**Calculated values of mean nearest-neighbour distance and bulk modulus across crystals of space group Pm**

For 8 crystals of space group Pm, we calculated the mean nearest-neighbour distance and bulk modulus with PBEsol, using the unnamed plane-wave code, and the results are collected in the table below.

| crystal | mean nearest-neighbour distance (Å) | bulk modulus (GPa) |
|---|---|---|
| CsKAg4IBrCl4 | 2.719 | 10.1 |
| In4As3P | 2.593 | 58.0 |
| Al4As3P | 2.414 | 75.7 |
| La3YO6 | 2.330 | 124.3 |
| YSc4InN6 | 2.233 | 196.0 |
| Si6SnC | 2.159 | 99.0 |
| GdY3Sc4O12 | 2.108 | 176.0 |
| ZrSi2GeO8 | 1.839 | 249.0 |

Crystals with a higher bulk modulus tend to have a smaller mean nearest-neighbour distance. Compare La3YO6 with Si6SnC. The bulk modulus is higher for La3YO6 (124.3 GPa against 99.0 GPa), but the mean nearest-neighbour distance of La3YO6 is larger (2.330 Å against 2.159 Å). The largest mean nearest-neighbour distance in the table belongs to CsKAg4IBrCl4 (2.719 Å), and the smallest belongs to ZrSi2GeO8 (1.839 Å).